The entries in the table are the maximum zone-centre phonon frequency without LO shift, static permittivity and refractive index of 10 crystals of space group Pmc2_1, computed with PBEsol in VASP.

```
crystal  max. phonon at Γ, no LO shift (cm⁻¹)  static relative permittivity  long-wavelength refractive index
GaAlP2                                  433.7                         11.55                               3.1
TaNbO5                                  997.8                         15.39                               2.1
TiSiO4                                 1147.0                          5.25                               1.7
ScInN2                                  598.2                         12.58                               2.6
GaAlN2                                  713.5                          9.42                               2.3
AlBN2                                  1007.8                         10.37                               2.2
SrCaH4                                 1099.7                         10.79                               2.1
MgZnSe2                                 290.6                          8.60                               2.4
ZnGeO2                                  656.2                         10.10                               2.1
CaAlNO                                  717.9                          9.48                               2.1
```

- The highest refractive index in the table belongs to GaAlP2 (3.1), the lowest to TiSiO4 (1.7).
- There is a general tendency in the table for the maximum zone-centre phonon frequency without LO shift to be lower when the refractive index is higher.
- AlBN2 and ZnGeO2 show that the rule can fail. The refractive index is higher for AlBN2 (2.2) than for ZnGeO2 (2.1), whereas the maximum zone-centre phonon frequency without LO shift is higher for AlBN2 (1007.8 cm⁻¹) than for ZnGeO2 (656.2 cm⁻¹).